Mean nearest-neighbour distance, maximum zone-centre phonon frequency without LO shift and lattice parameter c of crystals of space group I4/mcm

The table below lists the mean nearest-neighbour distance, maximum zone-centre phonon frequency without LO shift and lattice parameter c of 13 crystals of space group I4/mcm, calculated with HSE06 in the unnamed code. No calculation was needed for the mean atomic mass, which is obtained from the formula.

| crystal | mean atomic mass (u) | mean nearest-neighbour distance (Å) | max. phonon at Γ, no LO shift (cm⁻¹) | c (Å) |
|---|---|---|---|---|
| In2Ir | 140.6 | 2.77 | 207.9 | 5.8276 |
| Hf2Co | 138.6 | 2.68 | 226.8 | 5.5853 |
| Hf2Ni | 138.6 | 2.70 | 208.0 | 5.3178 |
| RuSn2 | 112.8 | 2.77 | 239.0 | 5.7666 |
| In2Rh | 110.8 | 2.75 | 231.0 | 5.8987 |
| In2Cu | 97.7 | 2.78 | 169.2 | 5.3090 |
| CuAg2 | 93.1 | 2.61 | 245.1 | 4.9467 |
| Zr2Ni | 80.4 | 2.71 | 205.5 | 5.2953 |
| V2Co | 53.6 | 2.39 | 358.0 | 4.7279 |
| Ti2Ni | 51.5 | 2.53 | 282.0 | 4.9510 |
| Mn2P | 46.9 | 2.24 | 518.2 | 4.8198 |
| Mn2B | 40.2 | 2.09 | 633.8 | 4.0183 |
| Al2Cu | 39.2 | 2.52 | 316.2 | 4.8056 |

The highest maximum zone-centre phonon frequency without LO shift here is that of Mn2B, 633.8 cm⁻¹, and the lowest is found for In2Cu, 169.2 cm⁻¹. As the mean nearest-neighbour distance becomes larger, the maximum zone-centre phonon frequency without LO shift mostly becomes lower, with some exceptions. Compare RuSn2 with Hf2Ni: RuSn2 has the larger mean nearest-neighbour distance (2.77 Å against 2.70 Å) but the higher maximum zone-centre phonon frequency without LO shift (239.0 cm⁻¹ against 208.0 cm⁻¹).